The table lists 15 films that contain sulfur with their minimum direct gap and surface energy. All values were calculated with PBE in GPAW.

| crystal | crystal structure | film | minimum direct gap (eV) | surface energy (J/m²) |
|---|---|---|---|---|
| AgPS3(110) | C2/m | 5.7 Å | 1.6 | 0.04 |
| MgZn2SeS2(100) | I-4m2 | 4.0 Å | 2.7 | 0.33 |
| LiGaS2(11-20) | R3m | 9.0 Å | 2.0 | 0.21 |
| ZnCd2SeS2(010) | Imm2 | 6.2 Å | 1.5 | 0.37 |
| ZnS(110) | zinc blende | 11.6 Å | 2.3 | 0.42 |
| Cd6TeSe2S3(10-10) | P31m | 19.5 Å | 1.0 | 0.23 |
| CuAgS(010) | Cmcm | 6.8 Å | 1.3 | 0.25 |
| CuBS2(110) | I-42d | 5.3 Å | 1.2 | 0.25 |
| BaS(110) | rock salt | 11.4 Å | 1.7 | 0.67 |
| CdS(10-10) | P6_3mc | 3.6 Å | 1.8 | 0.25 |
| InCuSeS(11-20) | P3m1 | 8.0 Å | 0.3 | 0.23 |
| Cd5Se2S3(010) | Cm | 6.4 Å | 1.6 | 0.34 |
| ScInS3(10-10) | P6_3/mmc | 7.2 Å | 1.1 | 0.33 |
| ZrTiS4(010) | P2_1/m | 5.6 Å | 0.6 | 0.64 |
| Pb2TeS(110) | P4/mmm | 6.3 Å | 1.0 | 0.06 |

The minimum direct gap ranges from 0.3 eV for InCuSeS(11-20) to 2.7 eV for MgZn2SeS2(100). Here the minimum direct gap and the surface energy seem unrelated. Neither tracks the other in a clear way. The 3 crystals that contain zinc have a mean minimum direct gap of 2.2 eV. The others have a mean of 1.3 eV.